Here we give the lattice parameter a and elastic constant C44 of 9 crystals with the bcc structure. The values come from EAM calculations in LAMMPS.

```
crystal  a (Å)  C44 (GPa)
Mg       3.595      29.79
Au       3.256      53.33
Ag       3.282      55.36
Ti       3.292      77.30
Pd       3.119      83.74
Cu       2.870      87.91
Mo       3.150     113.22
Fe       2.866     116.82
W        3.165     160.88
```

The lattice parameter a and the elastic constant C44 tend to move in opposite ways. A larger lattice parameter a usually comes with a lower elastic constant C44. Among the departures from this tendency is W. Its lattice parameter a of 3.165 Å exceeds the 2.870 Å of Cu, whereas its elastic constant C44 (160.88 GPa) is higher than the 87.91 GPa found for Cu. A further case does not fit either. For Ti the lattice parameter a is 3.292 Å, and for Au it is 3.256 Å. The lattice parameter a of Ti is therefore larger. Its elastic constant C44, however, is higher: 77.30 GPa for Ti and 53.33 GPa for Au. Of all crystals here, W has the highest elastic constant C44. Its value is 160.88 GPa. The lowest elastic constant C44 belongs to Mg, with 29.79 GPa.